The following table gives the Fermi velocity and density of states near the Fermi level of 7 crystals that contain yttrium. The values are results of PBEsol calculations carried out in Elk 10.4.9. Structural relaxation preceded these calculations and was done with r2SCAN. The mean atomic mass is fixed by the composition and is not an outcome of the calculations.

```
crystal           mean Fermi velocity (×10⁵ m/s)  mean atomic mass (u)  DOS within 0.2 eV of the Fermi level (states/eV per atom)
YTe (rock salt)                            7.571                   108                                                       0.60
YSe (rock salt)                            8.225                    84                                                       0.51
YS (P6_3/mmc)                              4.420                    60                                                       0.76
YS (zinc blende)                           5.356                    60                                                       0.55
YS (NiAs type)                             4.687                    60                                                       0.55
YS (rock salt)                             8.701                    60                                                       0.46
YO (rock salt)                             8.609                    52                                                       0.40
```

The density of states near the Fermi level ranges from 0.40 states/eV per atom for YO to 0.76 states/eV per atom for YS (P6_3/mmc). The density of states near the Fermi level and the Fermi velocity broadly run against each other: crystals whose density of states near the Fermi level is higher mostly have a lower Fermi velocity. A departure from this is found for YTe and YS (NiAs type). Although the density of states near the Fermi level of YTe is higher (0.60 states/eV per atom versus 0.55 states/eV per atom), its Fermi velocity is higher (7.571 ×10⁵ m/s versus 4.687 ×10⁵ m/s). Each step down the group gives a higher value of density of states near the Fermi level: YO 0.40 states/eV per atom, YS (rock salt) 0.46 states/eV per atom, YSe 0.51 states/eV per atom, YTe 0.60 states/eV per atom.